## Computed basal-plane product of resistivity and mean free path, Drude plasma energy and density of crystals that contain silver

The table below lists the basal-plane product of resistivity and mean free path, Drude plasma energy and density of 17 crystals that contain silver, all calculated with PBEsol in the unnamed plane-wave code.

```
crystal	structure	basal-plane product of resistivity and mean free path (×10⁻¹⁶ Ω m²)	Drude plasma energy (eV)	density (g/cm³)
Ti2CuAg	P3m1	18.4	2.431	7.14
TiGa2Ag	P3m1	11.3	3.643	7.40
TiAl2Ag	P3m1	10.2	3.728	5.37
ScAg2	I4/mmm	15.6	4.389	8.01
Ag3Pd2	P-3m1	16.1	4.750	10.01
SrGa2Ag3	P6/mmm	15.7	5.282	7.53
AgMo	P4/nmm	8.9	5.347	10.45
Ti2CuAg	P4/mmm	5.3	5.627	7.39
AgPd	P4/nmm	8.2	6.136	11.47
Ag2Pt	CdI2 type	8.0	7.032	14.33
GaAg2Au	P-6m2	10.2	7.073	12.09
CuAgSb2	P-3m1	9.4	7.093	8.23
CuAgSn2	P-3m1	9.0	7.474	8.35
AgSn3	I4/mmm	9.5	7.908	8.06
CuAg3	I4/mmm	8.2	8.927	10.44
In3Ag	P-3m1	8.2	8.930	8.16
In5Ag	P4/mmm	7.6	9.268	7.98
```

The basal-plane product of resistivity and mean free path spans from 5.3 ×10⁻¹⁶ Ω m² for Ti2CuAg (P4/mmm) up to 18.4 ×10⁻¹⁶ Ω m² for Ti2CuAg (P3m1). On the whole, crystals with a higher Drude plasma energy have a smaller basal-plane product of resistivity and mean free path, though there are exceptions. One exception is AgSn3 compared with Ti2CuAg (P4/mmm). Although the Drude plasma energy of AgSn3 is higher, at 7.908 eV against 5.627 eV, its basal-plane product of resistivity and mean free path of 9.5 ×10⁻¹⁶ Ω m² is larger than the 5.3 ×10⁻¹⁶ Ω m² of Ti2CuAg (P4/mmm). We see the same kind of departure with GaAg2Au and AgMo. Here the Drude plasma energy is higher for GaAg2Au (7.073 eV) than for AgMo (5.347 eV), and still the basal-plane product of resistivity and mean free path of GaAg2Au is larger, at 10.2 ×10⁻¹⁶ Ω m² as opposed to 8.9 ×10⁻¹⁶ Ω m² for AgMo. SrGa2Ag3 and AgMo have nearly the same Drude plasma energy, 5.282 eV and 5.347 eV, yet their basal-plane products of resistivity and mean free path differ clearly: 15.7 ×10⁻¹⁶ Ω m² against 8.9 ×10⁻¹⁶ Ω m².